## Results for crystals that contain indium: minimum direct gaps

Using GPAW with LDA+SOC, we computed the minimum direct gaps of 10 crystals that contain indium. The table gives the values. All calculations started from structures that had been relaxed with r2SCAN. The column for mean atomic mass came from the formula alone, not from the calculations.

<table>
<tr><th>crystal</th><th>minimum direct gap (eV)</th><th>mean atomic mass (u)</th></tr>
<tr><td>LiMg2InS4 (I-42m)</td><td>2.49</td><td>37</td></tr>
<tr><td>KMg2InS4 (I-42m)</td><td>2.10</td><td>41</td></tr>
<tr><td>Mg2InAgS4 (I-42m)</td><td>1.50</td><td>50</td></tr>
<tr><td>Al3InAsP3 (Pmm2)</td><td>1.40</td><td>45</td></tr>
<tr><td>Al2InAs2P (Imm2)</td><td>1.07</td><td>58</td></tr>
<tr><td>AlInAsP (Pmm2)</td><td>0.84</td><td>62</td></tr>
<tr><td>InBN2 (P-4m2)</td><td>0.82</td><td>38</td></tr>
<tr><td>AlInAsP (P3m1)</td><td>0.52</td><td>62</td></tr>
<tr><td>Ga2In2Te3Se (Fmm2)</td><td>0.38</td><td>104</td></tr>
<tr><td>Al2InSbAs2 (Imm2)</td><td>0.18</td><td>73</td></tr>
</table>

The minimum direct gap was largest for LiMg2InS4 (2.49 eV) and smallest for Al2InSbAs2 (0.18 eV). The minimum direct gap and the mean atomic mass mostly moved in opposite directions: where the minimum direct gap was larger, the mean atomic mass was usually lower. The trend did not hold for Mg2InAgS4 and InBN2: Mg2InAgS4 had the larger minimum direct gap (1.50 eV, against 0.82 eV for InBN2), but its mean atomic mass, 50 u, was higher than that of InBN2, 38 u. The 3 crystals that contain sulfur had a mean minimum direct gap of 2.03 eV, the others one of 0.74 eV.